## Elemental crystals: maximum atomic spin moment, volume per atom, density and Fermi velocity

The table below lists the maximum atomic spin moment, volume per atom, density and Fermi velocity of 7 elemental crystals. I calculate all values with SCAN in VASP.

```json
[
  {"crystal": "Ni", "structure": "bcc", "max. spin moment of an atom (μB)": 0.6, "volume per atom (Å³)": 10.44, "density (g/cm³)": 9.3, "mean Fermi velocity (×10⁵ m/s)": 4.2},
  {"crystal": "Mn", "structure": "bcc", "max. spin moment of an atom (μB)": 0.9, "volume per atom (Å³)": 10.53, "density (g/cm³)": 8.7, "mean Fermi velocity (×10⁵ m/s)": 2.8},
  {"crystal": "Co", "structure": "fcc", "max. spin moment of an atom (μB)": 1.9, "volume per atom (Å³)": 10.71, "density (g/cm³)": 9.1, "mean Fermi velocity (×10⁵ m/s)": 5.5},
  {"crystal": "Fe", "structure": "bcc", "max. spin moment of an atom (μB)": 2.6, "volume per atom (Å³)": 11.49, "density (g/cm³)": 8.1, "mean Fermi velocity (×10⁵ m/s)": 4.1},
  {"crystal": "Ni", "structure": "hcp", "max. spin moment of an atom (μB)": 0.7, "volume per atom (Å³)": 10.40, "density (g/cm³)": 9.4, "mean Fermi velocity (×10⁵ m/s)": 3.6},
  {"crystal": "Co", "structure": "bcc", "max. spin moment of an atom (μB)": 2.0, "volume per atom (Å³)": 10.92, "density (g/cm³)": 9.0, "mean Fermi velocity (×10⁵ m/s)": 5.3},
  {"crystal": "Co", "structure": "hcp", "max. spin moment of an atom (μB)": 1.8, "volume per atom (Å³)": 10.44, "density (g/cm³)": 9.4, "mean Fermi velocity (×10⁵ m/s)": 3.7}
]
```

Fe has the largest maximum atomic spin moment in the table, 2.6 μB, and Ni (bcc) the smallest, 0.6 μB. The volume per atom and the maximum atomic spin moment mostly go together. A larger volume per atom usually comes with a larger maximum atomic spin moment. Compare Ni (bcc) with Ni (hcp). The volume per atom is 10.44 Å³ for Ni (bcc) and 10.40 Å³ for Ni (hcp). The maximum atomic spin moment is 0.6 μB and 0.7 μB. So Ni (bcc) has the larger volume per atom and yet the smaller maximum atomic spin moment. Averaged over the crystals that contain cobalt, 3 in all, the maximum atomic spin moment is 1.9 μB. For the rest it is 1.2 μB.